The table lists density, longitudinal speed of sound and Young's modulus for 9 crystals that contain zinc, all calculated with PET-OMAD-S in UPET.

| crystal | structure | density (g/cm³) | longitudinal speed of sound (km/s) | Young's modulus (GPa) |
|---|---|---|---|---|
| V2ZnCdO7 | C2/m | 4.58 | 5.23 | 64 |
| LiZnPTe3Se | P1 | 4.71 | 2.62 | 24 |
| MgZn3Se4 | Cc | 4.78 | 4.25 | 59 |
| MgZn4HgSe2S4 | Cm | 4.93 | 4.40 | 62 |
| Li4Zn3CdAs4 | P-43m | 4.96 | 4.65 | 94 |
| Zn2Cd2TeSe3 | Cm | 5.63 | 3.67 | 50 |
| Sr3Zn6Sb5As | P31m | 5.80 | 3.47 | 43 |
| CaZn2SbN | Pmmm | 5.86 | 4.73 | 107 |
| ZrZn | CsCl type | 7.29 | 4.63 | 93 |

Of the crystals listed, CaZn2SbN had the highest Young's modulus, 107 GPa, and LiZnPTe3Se the lowest Young's modulus, 24 GPa. A tendency showed between Young's modulus and longitudinal speed of sound: the two mostly rose together.

Li4Zn3CdAs4 and V2ZnCdO7 did not fit the tendency. Li4Zn3CdAs4 had the higher Young's modulus, 94 GPa against 64 GPa, and still the lower longitudinal speed of sound, 4.65 km/s against 5.23 km/s. The 4 crystals that contain selenium had a mean Young's modulus of 49 GPa, the others one of 80 GPa.

It remains open from these calculations whether all the crystals can be made. Several are only hypothetical.